# Table of effective hole mass and band gap: crystals of two elements

Calculated values of effective hole mass and band gap are given below for 13 crystals of two elements. All calculations used AM05 and were run in Elk. Structural relaxation was carried out separately, with PBEsol, prior to these calculations.

```
crystal    structure  hole mass (mₑ)  band gap (eV)
Si2Ge          P-3m1            0.18          0.508
Si3Ge           P3m1            0.21          0.334
BAs      zinc blende            0.23          1.120
ZnSe          P6_3mc            0.27          1.368
MgSe       rock salt            0.35          1.821
TlBr       rock salt            0.36          1.955
CaSe       rock salt            0.39          1.924
TlCl       rock salt            0.42          2.224
TiO2        fluorite            0.57          1.078
ZrO2        fluorite            0.70          3.328
HfO2        fluorite            0.71          3.761
KH         rock salt            1.11          3.373
NaCl       rock salt            1.29          5.185
```

Of the crystals listed, NaCl has the largest effective hole mass (1.29 mₑ) and Si2Ge the smallest (0.18 mₑ). Crystals whose effective hole mass is larger mostly show a larger band gap as well. This does not hold for every pair. TiO2 has the larger effective hole mass (0.57 mₑ against 0.35 mₑ for MgSe), yet its band gap is smaller: 1.078 eV against 1.821 eV. Band gaps calculated with AM05 are usually smaller than measured ones.